The table lists 14 films that contain copper with their mean nearest-neighbour distance, work function, density of states near the Fermi level and surface energy. All values were calculated with PBEsol in the unnamed code.

```
crystal          crystal structure    film  mean nearest-neighbour distance (Å)  work function (eV)  DOS within 0.2 eV of the Fermi level (states/eV per atom)  surface energy (J/m²)
Ni3Cu(111)              Cu3Au type   4.0 Å                                2.396                5.14                                                        1.4                    2.1
AlNiCu(110)                   I4mm   8.2 Å                                2.412                4.90                                                        0.5                    1.7
V3Cu2(001)                  I4/mmm  20.6 Å                                2.511                4.64                                                        0.9                    2.3
AlCu(11-20)                   R-3m   4.1 Å                                2.538                4.59                                                        0.6                    1.5
CuAg2Sn(010)                    Pm  20.6 Å                                2.745                4.56                                                        0.3                    0.8
Al5Cu3Ru2(110)                C2/m   7.9 Å                                2.471                4.55                                                        0.4                    1.9
Al2CuAg(110)                  Pmmm   8.2 Å                                2.592                4.45                                                        0.3                    1.1
TaAlCu2(110)                P4/mmm  10.1 Å                                2.537                4.44                                                        0.6                    2.0
Al4CuW(110)                   Cmme   6.7 Å                                2.532                4.35                                                        0.6                    1.6
Nb2Al3Cu(10-10)           P6_3/mmc   8.8 Å                                2.576                4.26                                                        0.6                    2.3
Al3Cu2(010)                   C2/m  17.5 Å                                2.521                4.13                                                        0.3                    1.3
CoCuSi2(010)                Pmc2_1  11.3 Å                                2.283                4.07                                                        0.5                    1.9
YCu2(100)                     Imma   4.2 Å                                2.547                3.72                                                        0.9                    1.6
Ca2CuO3(100)                  Immm   6.5 Å                                1.984                2.83                                                        0.3                    1.4
```

On the whole, the surface energy is higher where the density of states near the Fermi level is higher. This is a tendency, not a law. AlCu(11-20) is an exception. Its density of states near the Fermi level is higher than that of Al5Cu3Ru2(110) (0.6 states/eV per atom against 0.4 states/eV per atom). Yet its surface energy, 1.5 J/m², is lower than that of Al5Cu3Ru2(110), 1.9 J/m². The same holds for Al4CuW(110) and CoCuSi2(010). The density of states near the Fermi level of Al4CuW(110) is 0.6 states/eV per atom, and that of CoCuSi2(010) is 0.5 states/eV per atom. Thus Al4CuW(110) has the higher density of states near the Fermi level. Its surface energy of 1.6 J/m² is nevertheless lower than the 1.9 J/m² of CoCuSi2(010).